Crystals that contain aluminium compared by formation energy and minimum direct gap

I run r2SCAN calculations in VASP 6.6.1 for 17 crystals that contain aluminium, and the table shows the resulting formation energy and minimum direct gap.

```
crystal,structure,formation energy (eV/atom),minimum direct gap (eV)
AlGa2BSb4,Cm,0.0001,0.29
AlIn2Sb3,P3m1,-0.2332,0.55
Al3GaIn2Sb3As3,Cm,-0.3191,0.23
AlIn5SbAs5,Pm,-0.3842,0.25
Al8Sb3As3P2,P3m1,-0.4505,0.57
Al4SbAs2P,P3m1,-0.5098,0.93
AlGa2As2P,Pm,-0.5334,1.65
GaAlP2,I-42d,-0.6315,1.92
AlGaIn2S6,P1,-0.8774,1.99
Al2Se2S,Cm,-1.0783,1.80
Sc3Al2BN6,P3m1,-1.3961,3.05
Y3ScAl2N6,Pmmm,-1.5093,0.91
AlN,rock salt,-1.5269,6.62
Al2SnPbO6,I-42m,-2.2387,1.74
AlInO3,R32,-2.5181,3.54
SrAl2SnO6,R32,-2.7250,1.27
ScAlO3,R-3c,-3.5275,4.46
```

I see a tendency for the formation energy to be lower in crystals whose minimum direct gap is larger. AlGaIn2S6 and SrAl2SnO6 go against this: AlGaIn2S6 has the larger minimum direct gap (1.99 eV against 1.27 eV), yet its formation energy is higher, −0.8774 eV/atom against −2.7250 eV/atom.

AlGa2BSb4 has the highest formation energy in the table, 0.0001 eV/atom, and ScAlO3 the lowest, −3.5275 eV/atom. The crystals that contain oxygen (4 of them) have a mean formation energy of −2.7523 eV/atom, the others one of −0.7269 eV/atom.